The table below gives calculated surface energy and electron affinity for 6 films that contain silver, obtained with LDA as implemented in CP2K.

| crystal | crystal structure | film | surface energy (J/m²) | electron affinity (eV) |
|---|---|---|---|---|
| AlAgSe2(110) | I-42d | 8.4 Å | 0.5 | 4.084 |
| Ag2O(111) | Pn-3m | 5.4 Å | 0.8 | 5.035 |
| InAgSe2(110) | I-42d | 6.4 Å | 0.4 | 4.575 |
| AgBr(11-20) | wurtzite | 8.7 Å | 0.1 | 5.002 |
| GaAgSe2(110) | I-42d | 8.4 Å | 0.4 | 4.358 |
| YAgSe2(11-20) | P3m1 | 6.2 Å | 0.7 | 3.973 |

There is no discernible trend connecting surface energy with electron affinity in this set. At 5.035 eV, the electron affinity of Ag2O(111) is the largest in the table, whereas that of YAgSe2(11-20), at 3.973 eV, is the smallest.